**Data on Young's modulus and Poisson's ratio for crystals of space group R-3m that contain nitrogen**

Calculations with PET-OMAD-S in UPET supplied the Young's modulus and Poisson's ratio shown here for 9 crystals of space group R-3m that contain nitrogen.

```
crystal   Young's modulus (GPa)  Poisson's ratio
Sn2NCl                    53.00            0.353
Sr2NCl                    76.70            0.248
Pb2HN                    105.18            0.169
Y2ScGaN4                 189.95            0.324
ZrHf2N2                  269.31            0.268
Zr5CN4                   348.05            0.251
Zr2Hf3N5                 371.35            0.258
Hf2Nb3N5                 382.11            0.273
Hf5CN4                   404.58            0.239
```

Here, Poisson's ratio and Young's modulus show no consistent connection. Close in Poisson's ratio, at 0.248 and 0.251, the crystals Sr2NCl and Zr5CN4 still differ markedly in Young's modulus, with 76.70 GPa and 348.05 GPa.